Calculated outward shift of the neighbours and maximum shift of a host atom of point defects in crystals that contain phosphorus

For 10 point defects in crystals that contain phosphorus, the outward shift of the neighbours and maximum shift of a host atom were calculated with PBE using CP2K and are given below.

```
crystal,crystal structure,defect,mean outward shift of neighbours (Å),max. shift of a host atom (Å)
ScInPN,R3m,"N vacancy, cell of 27 atoms",0.16,0.55
RbTiPBr2,P-6m2,"Ti-on-P antisite, cell of 35 atoms",0.15,0.22
AlInAsP,Pm,"In-on-As antisite (site 2 of 3), cell of 24 atoms",0.15,0.23
Cr2WP3,P-6m2,"W-on-Cr antisite, cell of 24 atoms",0.06,0.07
GaP,R-3m,"P-on-Ga antisite, +0.75% biaxial strain in the (0001) plane, cell of 28 atoms",0.04,0.12
Ga3InAsP3,P3m1,"Ga-on-As antisite, cell of 32 atoms",0.01,0.06
AlGaInP3,P3m1,"Ga-on-Al antisite, cell of 24 atoms",0.01,0.01
In4Sb3P,Pmm2,"Sb vacancy (site 1 of 2), cell of 31 atoms",-0.17,0.89
In4As3P,Amm2,"In vacancy (next to 4 As), cell of 31 atoms",-0.34,0.36
Al2SbP,R3m,"P vacancy, cell of 27 atoms",-0.46,1.97
```

In the present data, the outward shift of the neighbours and the maximum shift of a host atom are not related in any evident way.